Here we have 13 films that contain vanadium. For each one, the density of states near the Fermi level, work function and surface energy were calculated with PBE in Quantum ESPRESSO 7.5.

\begin{tabular}{lrrrrr}
\hline
crystal & crystal structure & film & DOS within 0.2 eV of the Fermi level (states/eV per atom) & work function (eV) & surface energy (J/m²) \\
\hline
VB(001) & Cmcm & 7.4 Å & 0.4 & 4.0 & 3.894 \\
VWC(100) & Pmn2\_1 & 7.4 Å & 0.8 & 4.2 & 3.474 \\
NbVC(11-20) & P3m1 & 6.1 Å & 1.0 & 3.4 & 3.096 \\
Ta2V3Si(10-10) & P6\_3/mmc & 8.6 Å & 1.2 & 4.3 & 2.761 \\
TaV(100) & P2\_1/m & 5.5 Å & 1.4 & 3.7 & 2.583 \\
NbVC2(10-10) & R-3m & 3.6 Å & 0.6 & 3.8 & 2.569 \\
ZrVSi(100) & P4/nmm & 9.2 Å & 0.9 & 3.9 & 2.478 \\
VWSi4(110) & C2/m & 5.9 Å & 0.7 & 4.9 & 2.214 \\
TiVSi4(010) & P2/c & 16.9 Å & 0.6 & 3.8 & 1.891 \\
V3Ga(010) & Cmmm & 4.2 Å & 1.1 & 4.5 & 1.741 \\
VNiF(11-20) & R3m & 6.6 Å & 1.0 & 3.9 & 1.244 \\
LiLaVO4(100) & P4/nmm & 5.7 Å & 0.2 & 2.7 & 0.808 \\
VO2(100) & P4\_2/mnm & 6.9 Å & 0.4 & 5.7 & 0.531 \\
\hline
\end{tabular}

In the table, VO2(100) has the largest work function. That value is 5.7 eV. At the other end sits LiLaVO4(100), with 2.7 eV. Sorting by work function does not sort the surface energy. The two look unrelated in this set of crystals.